The table lists gap between filled and empty levels and substitution energy for 10 arsenic-doped crystals that contain oxygen, calculated with PBEsol in the unnamed code.

```
crystal    crystal structure                      defect  gap between filled and empty levels (eV)  substitution energy (eV)
In2O3                   R-3c  As-doped, cell of 30 atoms                                      0.41                      2.10
ZrSiO4                I4_1/a  As-doped, cell of 24 atoms                                      0.35                      8.96
Ta3NbO10                Amm2  As-doped, cell of 28 atoms                                      0.76                      5.89
Pt2Bi2O7               Fd-3m  As-doped, cell of 44 atoms                                      0.62                      0.69
ZnO                 wurtzite  As-doped, cell of 48 atoms                                      0.00                      2.82
Mg3Nb6O11              P-3m1  As-doped, cell of 40 atoms                                      0.00                      5.82
BiVO4                 I4_1/a  As-doped, cell of 24 atoms                                      2.04                      1.35
AlAgO2              P6_3/mmc  As-doped, cell of 32 atoms                                      0.26                      6.56
SiO2                P4_2/mnm  As-doped, cell of 24 atoms                                      0.00                      6.78
Pb3O4                   Pbam  As-doped, cell of 28 atoms                                      0.00                     -0.60
```

These entries show no clear dependence of the substitution energy on the gap between filled and empty levels.

The energies given are for neutral defects, taking the pure elements as the source and sink of atoms.